## Crystals that contain antimony and their elastic constant C33, estimated Vickers hardness, transverse speed of sound and elastic constant C44

We calculated the elastic constant C33, estimated Vickers hardness, transverse speed of sound and elastic constant C44 of 9 crystals that contain antimony at the PET-OMat-S level with UPET. The values are listed in the table below.

| crystal | C33 (GPa) | estimated Vickers hardness (GPa) | transverse speed of sound (km/s) | C44 (GPa) |
|---|---|---|---|---|
| In4BSb5 (R3m) | 85.12 | 2.6 | 1.764 | 18 |
| In5Sb3As2 (R3m) | 78.22 | 2.8 | 1.859 | 16 |
| Al3GaIn2Sb6 (P3m1) | 92.96 | 3.5 | 2.209 | 20 |
| AlIn2Sb2P (I-4m2) | 68.71 | 3.7 | 2.260 | 31 |
| AlGa5Sb6 (R3) | 94.01 | 4.2 | 2.325 | 24 |
| Al3Ga4Sb7 (R3m) | 96.14 | 4.3 | 2.454 | 26 |
| Ga4SbAs3 (P6_3mc) | 117.66 | 5.1 | 2.569 | 28 |
| Ga2InSbP2 (I-4m2) | 87.31 | 5.0 | 2.656 | 43 |
| B6Sb5As (P3m1) | 239.35 | 12.7 | 3.791 | 78 |

As a rule, though not in every case, the transverse speed of sound is higher for crystals whose estimated Vickers hardness is higher. The trend does not hold for Ga4SbAs3 and Ga2InSbP2. The estimated Vickers hardness is higher for Ga4SbAs3 (5.1 GPa) than for Ga2InSbP2 (5.0 GPa), but the transverse speed of sound of Ga4SbAs3, 2.569 km/s, is lower than the 2.656 km/s of Ga2InSbP2. The estimated Vickers hardness ranges from 2.6 GPa for In4BSb5 to 12.7 GPa for B6Sb5As. The mean estimated Vickers hardness is 3.5 GPa for the 5 crystals that contain indium and 6.6 GPa for those that do not.